What this table holds is the distance to the site's neighbours, change in volume per atom and substitution energy of 6 point defects in crystals that contain arsenic. None of it is measured: every value comes from PET-OMat-S calculations run in UPET.

```
crystal,crystal structure,defect,mean distance to neighbours (Å),change in volume (%),substitution energy (eV)
Al2In6AsN7,Cm,"Ge-doped, cell of 32 atoms",1.944,-1.89,0.35
Ga2SbAs,P-4m2,"Be-doped, cell of 32 atoms",2.396,-2.10,0.42
Al4SbAs3,P-43m,"P-doped, cell of 32 atoms",2.401,-2.47,-1.16
In2AsP,P3m1,"Zn-doped, cell of 36 atoms",2.477,-1.43,0.28
TaNb3As2P2,Cm,"Ti-doped, cell of 24 atoms",2.569,-0.27,-0.29
Ga3In3Sb2As4,P3m1,"Te-doped, cell of 36 atoms",2.788,0.76,-0.15
```

Of all the crystals here, the distance to the site's neighbours is largest for Te-doped Ga3In3Sb2As4 (2.788 Å) and smallest for Ge-doped Al2In6AsN7 (1.944 Å). The distance to the site's neighbours and the change in volume per atom go the same way on the whole, in that the larger the one, the larger the other, as a rule rather than without fail. The tendency does not hold for every pair. P-doped Al4SbAs3 has the larger distance to the site's neighbours (2.401 Å against 1.944 Å for Ge-doped Al2In6AsN7), yet its change in volume per atom of -2.47 % is smaller than that of Ge-doped Al2In6AsN7, at -1.89 %. All the defects are neutral, with energies taken for atoms exchanged with the pure elements.